Calculated shear modulus and bulk modulus of crystals that contain arsenic

For 20 crystals that contain arsenic, the shear modulus and bulk modulus were calculated with PBE, using the unnamed plane-wave code, and the results are collected in the table. The mean atomic mass in the table is not a calculated result but follows directly from the formula.

| crystal | mean atomic mass (u) | shear modulus (GPa) | bulk modulus (GPa) |
|---|---|---|---|
| AlBAsN (P3m1) | 31.68 | 102 | 144.6 |
| K4Na2Al2AsP3 (Cm) | 35.35 | 16 | 23.5 |
| Ca2Mg4As3N (Cm) | 41.61 | 30 | 47.8 |
| K2NaAlAs2 (Ibam) | 46.34 | 14 | 21.7 |
| Al5In3As2P6 (C2) | 50.94 | 39 | 69.8 |
| Al6Sb3AsP2 (P31m) | 55.34 | 34 | 59.5 |
| Ga6As3P2N (P31m) | 59.92 | 46 | 75.2 |
| GaAlAs2 (R3m) | 61.64 | 40 | 64.1 |
| Al5GaSb2As4 (Cm) | 62.32 | 36 | 59.5 |
| Al3In3SbAs2P3 (P31m) | 65.83 | 31 | 58.5 |
| GaAs (wurtzite) | 72.32 | 40 | 59.8 |
| Nb2AsP (Imm2) | 72.93 | 100 | 174.3 |
| AlGa5Sb2As4 (P1) | 76.57 | 35 | 54.5 |
| Al2In4SbAs3P2 (P1) | 76.81 | 29 | 55.0 |
| AlGa2InSbAs3 (Cm) | 78.47 | 32 | 52.8 |
| GaInAs2 (Amm2) | 83.60 | 31 | 53.4 |
| NaSc3HgSb3As (R3m) | 88.74 | 11 | 38.1 |
| Ga3InSb2As2 (Fmm2) | 89.67 | 29 | 48.5 |
| WSiAs (P4/nmm) | 95.62 | 79 | 167.0 |
| SnAs (rock salt) | 96.82 | 34 | 63.9 |

Crystals with a higher shear modulus tend to have a higher bulk modulus as well. The tendency does not hold for AlGa2InSbAs3 compared with Al2In4SbAs3P2. With 32 GPa its shear modulus is higher than the 29 GPa of Al2In4SbAs3P2, while its bulk modulus of 52.8 GPa is lower than 55.0 GPa. The bulk modulus spans from 21.7 GPa for K2NaAlAs2 to 174.3 GPa for Nb2AsP.